# Minimum optical phonon frequency, maximum zone-centre phonon frequency without LO shift and formation energy computed for crystals that contain oxygen

The table below lists the minimum optical phonon frequency, maximum zone-centre phonon frequency without LO shift and formation energy of 13 crystals that contain oxygen, calculated with MACE-MPA-0 in MACE.

```json
[
  {"crystal": "Li2La2Si3O10 (I4/mmm)", "min. optical phonon at Γ (cm⁻¹)": -217, "max. phonon at Γ, no LO shift (cm⁻¹)": 1046.55, "formation energy (eV/atom)": -2.8692},
  {"crystal": "KAl4IO6 (P6/mmm)", "min. optical phonon at Γ (cm⁻¹)": -61, "max. phonon at Γ, no LO shift (cm⁻¹)": 1045.54, "formation energy (eV/atom)": -2.4164},
  {"crystal": "LaLu2YO6 (P4/mmm)", "min. optical phonon at Γ (cm⁻¹)": -225, "max. phonon at Γ, no LO shift (cm⁻¹)": 786.97, "formation energy (eV/atom)": -3.2261},
  {"crystal": "CaHf2PbO6 (P4mm)", "min. optical phonon at Γ (cm⁻¹)": -49, "max. phonon at Γ, no LO shift (cm⁻¹)": 766.98, "formation energy (eV/atom)": -3.0891},
  {"crystal": "BaSrHfSnO6 (P4_2/mmc)", "min. optical phonon at Γ (cm⁻¹)": -124, "max. phonon at Γ, no LO shift (cm⁻¹)": 760.67, "formation energy (eV/atom)": -2.9319},
  {"crystal": "Nb2O5 (Cmmm)", "min. optical phonon at Γ (cm⁻¹)": -223, "max. phonon at Γ, no LO shift (cm⁻¹)": 756.62, "formation energy (eV/atom)": -2.7199},
  {"crystal": "MgTiIn2O6 (P4/mmm)", "min. optical phonon at Γ (cm⁻¹)": -205, "max. phonon at Γ, no LO shift (cm⁻¹)": 749.13, "formation energy (eV/atom)": -1.8383},
  {"crystal": "ScTaPb2O6 (Amm2)", "min. optical phonon at Γ (cm⁻¹)": 39, "max. phonon at Γ, no LO shift (cm⁻¹)": 709.76, "formation energy (eV/atom)": -2.5098},
  {"crystal": "YGa2InO6 (P-3m1)", "min. optical phonon at Γ (cm⁻¹)": 90, "max. phonon at Γ, no LO shift (cm⁻¹)": 670.79, "formation energy (eV/atom)": -2.3602},
  {"crystal": "GaIn2Cu3O6 (C2/m)", "min. optical phonon at Γ (cm⁻¹)": 77, "max. phonon at Γ, no LO shift (cm⁻¹)": 643.80, "formation energy (eV/atom)": -1.3205},
  {"crystal": "BaSn2PbO6 (Pmm2)", "min. optical phonon at Γ (cm⁻¹)": 44, "max. phonon at Γ, no LO shift (cm⁻¹)": 622.40, "formation energy (eV/atom)": -1.9303},
  {"crystal": "BaSnO3 (cubic perovskite)", "min. optical phonon at Γ (cm⁻¹)": 114, "max. phonon at Γ, no LO shift (cm⁻¹)": 562.19, "formation energy (eV/atom)": -2.3288},
  {"crystal": "Mg2Ag2CO (R3m)", "min. optical phonon at Γ (cm⁻¹)": -117, "max. phonon at Γ, no LO shift (cm⁻¹)": 439.78, "formation energy (eV/atom)": -0.0910}
]
```

Reading down the formation energy column, the highest value is that of Mg2Ag2CO, -0.0910 eV/atom, and the lowest value is that of LaLu2YO6, -3.2261 eV/atom. As a rule, though not without exception, a crystal with a higher formation energy has a lower maximum zone-centre phonon frequency without LO shift. The trend does not hold for every pair. KAl4IO6 has the higher formation energy (-2.4164 eV/atom against -2.9319 eV/atom), yet its maximum zone-centre phonon frequency without LO shift is higher than that of BaSrHfSnO6 (1045.54 cm⁻¹ against 760.67 cm⁻¹). In the table, a negative phonon frequency denotes an imaginary frequency. Its presence shows that the structure is not stable in this form.